Crystals of space group Amm2 and their calculated band gaps

This table gives the band gaps of 13 crystals of space group Amm2 as calculated with RPBE in GPAW. The geometries come from a prior relaxation with PBE, a method other than the one used for the properties. Unlike the other columns, the mean atomic mass needs no calculation. It is fixed by the chemical formula.

```
crystal       mean atomic mass (u)  band gap (eV)
SnPbO3                       74.78          0.969
CsRbPdBiAs                  121.74          0.611
CoPtB2                       68.91          0.000
Rb2PdBiAs                   112.25          0.473
NaLaHf2S6                    71.12          0.950
Al3SiB5                      18.12          0.000
ZrTiPb2O6                    64.95          2.367
YIrC2                        76.29          0.000
KHf2AlS5O                    59.94          1.144
SrZrGaSb                     92.58          0.000
Al2Cu5Ag                     59.95          0.000
Cd3CoSe4                     89.01          0.342
MnCdCu4Sn2S8                 57.21          0.000
```

For this set of crystals, knowing the band gap says little about the mean atomic mass. If only the 3 crystals that contain oxygen are taken, the mean band gap is 1.493 eV. For the crystals that remain it is 0.238 eV.